# Worked example with crystals of three elements: density, minimum direct gap and volume per atom

Below you will find 16 crystals of three elements. Their density, minimum direct gap and volume per atom were calculated with r2SCAN, and VASP was the program used. Keep in mind that the mean atomic mass needs no calculation of this kind, since the formula already fixes it.

```
crystal      structure  density (g/cm³)  mean atomic mass (u)  minimum direct gap (eV)  volume per atom (Å³)
MgCN2         P6_3/mmc             2.47                    16                      4.5                 10.80
Li6NCl3           I4/m             1.74                    16                      3.1                 15.45
Li2ZrF6          P-31m             3.72                    24                      7.5                 10.87
Si4GeC5          I-4m2             3.82                    25                      1.9                 10.66
Al3InO6             R3             5.14                    29                      4.6                  9.42
FeOF            Pmn2_1             4.63                    30                      1.8                 10.86
Mg2Zn3O5            Cm             4.56                    32                      2.1                 11.83
AlAgS2           P-4m2             3.91                    50                      2.1                 21.12
LaSO              Cmce             5.31                    62                      2.4                 19.50
Sn2Bi2O7         Fd-3m             8.47                    70                      3.5                 13.68
Cd5HgS6             Cm             5.17                    80                      1.2                 25.57
Y2Mg3Sb4         P-43m             3.85                    82                      1.8                 35.36
K2SnI6           Fm-3m             4.05                   106                      0.3                 43.63
KHgTe             C2/m             5.65                   122                      0.7                 35.98
Pb2SbCl           P3m1             6.45                   143                      0.9                 36.77
TaTlPt    half-Heusler            15.57                   193                      1.2                 20.63
```

A quick scan shows that the volume per atom ranges from 9.42 Å³ for Al3InO6 up to 43.63 Å³ for K2SnI6. One trend stands out: when the mean atomic mass is higher, the volume per atom is in most cases larger too.

Looking closely, FeOF and Li6NCl3 do not fit the pattern. The mean atomic mass is 30 u for FeOF and 16 u for Li6NCl3, while the volume per atom is 10.86 Å³ for FeOF and 15.45 Å³ for Li6NCl3, so the volume per atom of FeOF is smaller. Splitting the table into two groups helps. Those that contain oxygen, 5 crystals in all, average 13.06 Å³ in volume per atom, compared with 24.26 Å³ for the rest.